Comparing elastic constant C12, transverse speed of sound and volume per atom in crystals of two elements

This table collects calculated values for 13 crystals of two elements. The properties shown are elastic constant C12, transverse speed of sound and volume per atom, and every value comes from SevenNet-0 calculations in SevenNet.

\begin{tabular}{lrrr}
\hline
crystal & C12 (GPa) & transverse speed of sound (km/s) & volume per atom (Å³) \\
\hline
SiC (P3m1) & 138.0 & 6.193 & 10.50 \\
TaN (I4\_1md) & 251.6 & 3.171 & 10.97 \\
Co2Ni (CdI2 type) & 141.9 & 2.772 & 10.88 \\
SnO2 (I4\_1/amd) & 71.7 & 2.606 & 14.24 \\
CoCu (NiAs type) & 135.3 & 2.384 & 11.43 \\
ZrCo2 (cubic Laves) & 140.8 & 2.320 & 13.85 \\
CoPt (P4/mmm) & 142.2 & 2.111 & 13.58 \\
TaMo (CsCl type) & 203.8 & 1.763 & 16.93 \\
AlAg (R-3m) & 83.3 & 1.590 & 16.96 \\
Ag2F (CdI2 type) & 67.6 & 1.497 & 15.60 \\
In4Pt (Im-3m) & 63.0 & 0.984 & 25.74 \\
In2Au (antifluorite) & 40.3 & 0.953 & 24.95 \\
YPb3 (Cu3Au type) & 46.7 & 0.868 & 29.26 \\
\hline
\end{tabular}

The crystal with the highest elastic constant C12 is TaN (251.6 GPa), and the one with the lowest elastic constant C12 is In2Au (40.3 GPa). In this table, a higher elastic constant C12 mostly comes with a higher transverse speed of sound. We should read this as a tendency, since not every pair of crystals follows it. One exception is given by TaMo and SiC, with values of elastic constant C12 of 203.8 GPa and 138.0 GPa and values of transverse speed of sound of 1.763 km/s and 6.193 km/s. Here the crystal with the higher elastic constant C12, TaMo, has the lower transverse speed of sound. Looking only at the elastic constant C12, we could hardly tell SiC (138.0 GPa) from CoCu (135.3 GPa). Their transverse speed of sound, however, is clearly different, with 6.193 km/s for SiC and 2.384 km/s for CoCu.